The table lists 11 crystals of three elements with their electronic permittivity and effective electron mass. We calculate all values with PBEsol in VASP 6.6.1.

| crystal | structure | electronic relative permittivity | electron mass (mₑ) |
|---|---|---|---|
| Ba3SrF8 | Pm-3m | 2.4 | 0.63 |
| Ca2As2O7 | C2/m | 3.1 | 0.52 |
| GaAsO4 | P3_121 | 3.2 | 0.42 |
| CsAgF2 | P4/mmm | 3.2 | 0.42 |
| K2Na3I5 | I4/mmm | 3.2 | 0.29 |
| Mg2ZnO3 | Immm | 3.8 | 0.29 |
| AlGaO3 | R-3c | 4.0 | 0.31 |
| Li8Se3O | Pm-3m | 4.3 | 0.43 |
| SrCaH4 | Pmc2_1 | 4.5 | 0.65 |
| Mg3Se2S | Cmc2_1 | 4.5 | 0.21 |
| LuAgS2 | R-3m | 8.4 | 0.57 |

In this table the electronic permittivity and the effective electron mass show no clear relation. The effective electron mass of SrCaH4 is 0.65 mₑ. This is the largest value here. The smallest value belongs to Mg3Se2S, at 0.21 mₑ.